Comparing net spin moment per atom, density and mean nearest-neighbour distance among crystals that contain fluorine

For 12 crystals that contain fluorine, the net spin moment per atom, density and mean nearest-neighbour distance were computed with r2SCAN. The program used was the unnamed code. The table summarises the results.

```
crystal	net moment per atom (μB)	density (g/cm³)	mean nearest-neighbour distance (Å)
ZrMnF6 (Fm-3m)	0.62	3.096	2.0253
Na2AlNiF7 (Imma)	0.18	3.417	1.9287
RbFeF4 (P4/mmm)	0.00	3.734	2.0975
CaMnF6 (Fm-3m)	0.38	2.620	1.8581
CaReF6 (R-3m)	0.38	5.592	2.0277
In2FeF4 (I4/mmm)	0.57	5.130	2.2768
TiMnF6 (R-3)	0.62	3.262	1.9024
BaMnF6 (Fm-3m)	0.38	3.010	1.9036
SrMnF6 (Fm-3m)	0.38	2.856	1.8797
FeSO4F (C2/c)	0.71	3.417	1.6075
Ba2Fe2Se2OF2 (I4/mmm)	0.89	5.781	2.4656
Cs3CeF6 (Fm-3m)	0.10	4.122	2.5989
```

The table suggests a connection between density and mean nearest-neighbour distance. Crystals with a higher density usually show a larger mean nearest-neighbour distance as well. The trend does not hold for FeSO4F and BaMnF6. Although the density of FeSO4F is higher (3.417 g/cm³ compared with 3.010 g/cm³), its mean nearest-neighbour distance of 1.6075 Å is smaller than the 1.9036 Å of BaMnF6. The series CaMnF6 2.620 g/cm³, SrMnF6 2.856 g/cm³, BaMnF6 3.010 g/cm³ is instructive. Only one element changes, moving down a group of the periodic table, and the density rises at every step. Of the crystals in the table, Ba2Fe2Se2OF2 has the highest density, 5.781 g/cm³, and CaMnF6 has the lowest, 2.620 g/cm³. If we separate the 5 crystals that contain manganese from the rest, we find an average density of 2.969 g/cm³ for this group and 4.456 g/cm³ for the remaining crystals.